Computed values for crystals of space group Pmn2_1: shear modulus, maximum zone-centre phonon frequency without LO shift and minimum optical phonon frequency

The table lists the shear modulus, maximum zone-centre phonon frequency without LO shift and minimum optical phonon frequency of 13 crystals of space group Pmn2_1. The values were calculated with PET-OMat-S in UPET. Unlike the other values, the mean atomic mass follows directly from the formula.

```json
[
  {"crystal": "Al2PN", "shear modulus (GPa)": 62, "max. phonon at Γ, no LO shift (cm⁻¹)": 613, "min. optical phonon at Γ (cm⁻¹)": 101.03, "mean atomic mass (u)": 24.74},
  {"crystal": "ZnGeB2C", "shear modulus (GPa)": 52, "max. phonon at Γ, no LO shift (cm⁻¹)": 1188, "min. optical phonon at Γ (cm⁻¹)": 44.45, "mean atomic mass (u)": 34.33},
  {"crystal": "MnCrSi2", "shear modulus (GPa)": 80, "max. phonon at Γ, no LO shift (cm⁻¹)": 457, "min. optical phonon at Γ (cm⁻¹)": 127.30, "mean atomic mass (u)": 40.78},
  {"crystal": "MnFeNi2P2", "shear modulus (GPa)": 64, "max. phonon at Γ, no LO shift (cm⁻¹)": 420, "min. optical phonon at Γ (cm⁻¹)": 102.46, "mean atomic mass (u)": 48.35},
  {"crystal": "NdCoB2", "shear modulus (GPa)": 47, "max. phonon at Γ, no LO shift (cm⁻¹)": 1031, "min. optical phonon at Γ (cm⁻¹)": 33.69, "mean atomic mass (u)": 56.20},
  {"crystal": "ScTaB2", "shear modulus (GPa)": 161, "max. phonon at Γ, no LO shift (cm⁻¹)": 692, "min. optical phonon at Γ (cm⁻¹)": 146.33, "mean atomic mass (u)": 61.88},
  {"crystal": "ZrRuSi2", "shear modulus (GPa)": 58, "max. phonon at Γ, no LO shift (cm⁻¹)": 394, "min. optical phonon at Γ (cm⁻¹)": 69.73, "mean atomic mass (u)": 62.12},
  {"crystal": "YVAs4", "shear modulus (GPa)": 40, "max. phonon at Γ, no LO shift (cm⁻¹)": 257, "min. optical phonon at Γ (cm⁻¹)": 64.23, "mean atomic mass (u)": 73.26},
  {"crystal": "CoIrSi2", "shear modulus (GPa)": 85, "max. phonon at Γ, no LO shift (cm⁻¹)": 474, "min. optical phonon at Γ (cm⁻¹)": 108.34, "mean atomic mass (u)": 76.83},
  {"crystal": "CoAuSi2", "shear modulus (GPa)": 29, "max. phonon at Γ, no LO shift (cm⁻¹)": 410, "min. optical phonon at Γ (cm⁻¹)": 55.18, "mean atomic mass (u)": 78.02},
  {"crystal": "Y2Ru2SiGe", "shear modulus (GPa)": 50, "max. phonon at Γ, no LO shift (cm⁻¹)": 330, "min. optical phonon at Γ (cm⁻¹)": 105.26, "mean atomic mass (u)": 80.11},
  {"crystal": "NiIrGe", "shear modulus (GPa)": 50, "max. phonon at Γ, no LO shift (cm⁻¹)": 258, "min. optical phonon at Γ (cm⁻¹)": 62.59, "mean atomic mass (u)": 107.85},
  {"crystal": "Hf2GaSi", "shear modulus (GPa)": 81, "max. phonon at Γ, no LO shift (cm⁻¹)": 358, "min. optical phonon at Γ (cm⁻¹)": 80.40, "mean atomic mass (u)": 113.70}
]
```

Most crystals with a higher shear modulus also show a higher minimum optical phonon frequency. ZnGeB2C and YVAs4 are an exception. ZnGeB2C has the higher shear modulus (52 GPa against 40 GPa). Yet its minimum optical phonon frequency is lower, at 44.45 cm⁻¹ against 64.23 cm⁻¹.

The comparison of Hf2GaSi with Y2Ru2SiGe also runs against the tendency. The shear modulus of Hf2GaSi is 81 GPa, and that of Y2Ru2SiGe is 50 GPa. The minimum optical phonon frequency of Hf2GaSi, however, is lower, at 80.40 cm⁻¹ compared with 105.26 cm⁻¹. With a shear modulus of 80 GPa, MnCrSi2 is close to Hf2GaSi at 81 GPa. Yet the minimum optical phonon frequency of MnCrSi2 is 127.30 cm⁻¹, against 80.40 cm⁻¹ for Hf2GaSi.